Data set: change in volume per atom and substitution energy of boron-doped crystals that contain carbon

Each row holds one of 16 boron-doped crystals that contain carbon, with its change in volume per atom and substitution energy as calculated by MACE-MPA-0 in MACE.

| crystal | crystal structure | defect | change in volume (%) | substitution energy (eV) |
|---|---|---|---|---|
| HfTiCN | P4mm | B-doped, cell of 32 atoms | 1.31 | 3.05 |
| Ti4C3N | R-3m | B-doped, cell of 32 atoms | 1.16 | 2.98 |
| Zr2Hf2CN3 | R-3m | B-doped, cell of 32 atoms | 1.19 | 2.29 |
| Hf3CN2 | P-3m1 | B-doped, cell of 24 atoms | 1.35 | 2.25 |
| MoSi3C4 | P3m1 | B-doped, cell of 32 atoms | 1.13 | 1.99 |
| Hf2CN | C2/m | B-doped, cell of 32 atoms | 0.78 | 1.28 |
| Ti2C | R-3m | B-doped, cell of 36 atoms | 0.44 | 1.26 |
| WSiC2 | P3m1 | B-doped, cell of 36 atoms | 0.54 | 1.00 |
| TiMoC | P3m1 | B-doped, cell of 27 atoms | 0.74 | 0.63 |
| Si3GeC2 | I-4m2 | B-doped, cell of 30 atoms | 0.67 | 0.49 |
| Nb2C | CdI2 type | B-doped, cell of 27 atoms | 0.62 | 0.41 |
| CaCN2 | R-3m | B-doped, cell of 32 atoms | 0.26 | −0.07 |
| Al2Mo3C | P4_132 | B-doped, cell of 24 atoms | 0.47 | −0.27 |
| Ta4NbC5 | C2/m | B-doped, cell of 30 atoms | 0.51 | −0.29 |
| Si2GeC | P6_3mc | B-doped, cell of 32 atoms | 0.39 | −0.40 |
| CaZnC2O6 | R-3 | B-doped, cell of 40 atoms | 0.81 | −1.36 |

The substitution energy ranges from −1.36 eV for B-doped CaZnC2O6 to 3.05 eV for B-doped HfTiCN. A larger change in volume per atom generally goes with a higher substitution energy in this table. Compare B-doped CaZnC2O6 with B-doped Ti2C: B-doped CaZnC2O6 has a larger change in volume per atom (0.81 % against 0.44 %), and still its substitution energy is lower (−1.36 eV against 1.26 eV). The mean substitution energy is 2.22 eV among the 4 crystals that contain hafnium and 0.53 eV among the others.

Neutral defects only: the energies count atoms as exchanged with the pure elements.